Calculated values of change in volume per atom and distance to the site's neighbours for point defects in crystals that contain germanium

The table below lists 8 point defects in crystals that contain germanium together with their change in volume per atom and distance to the site's neighbours, all of which were calculated with SCAN in GPAW.

```
crystal   crystal structure                                            defect  change in volume (%)  mean distance to neighbours (Å)
Co4Si3Ge                 R3                                            25% Pt                 7.838                            2.621
GePb            zinc blende                                            25% Bi                 3.070                            2.791
BaGe5                  Imma                                            10% As                 1.322                            2.645
SiGe5                  P3m1                                            10% Ga                 0.115                            2.469
SiGe5Sn2               P3m1                                             20% P                −0.493                            2.540
GeSnTeSe               Pmm2  25% Cu, −0.75% biaxial strain in the (001) plane                −1.170                            2.637
SiGe            zinc blende                         B-doped, cell of 32 atoms                −2.574                            2.132
Ge                  diamond                                           6.25% N                −5.656                            2.191
```

Crystals with a larger change in volume per atom tend to have a larger distance to the site's neighbours as well, although this is a tendency rather than a strict rule. Co4Si3Ge with 25% Pt and BaGe5 with 10% As run against this tendency. Co4Si3Ge with 25% Pt has the larger change in volume per atom (7.838 % against 1.322 %), while its distance to the site's neighbours of 2.621 Å is smaller than the 2.645 Å of BaGe5 with 10% As. GePb with 25% Bi stands out with a distance to the site's neighbours of 2.791 Å, the largest in the table, while the distance to the site's neighbours of B-doped SiGe, at 2.132 Å, is the smallest.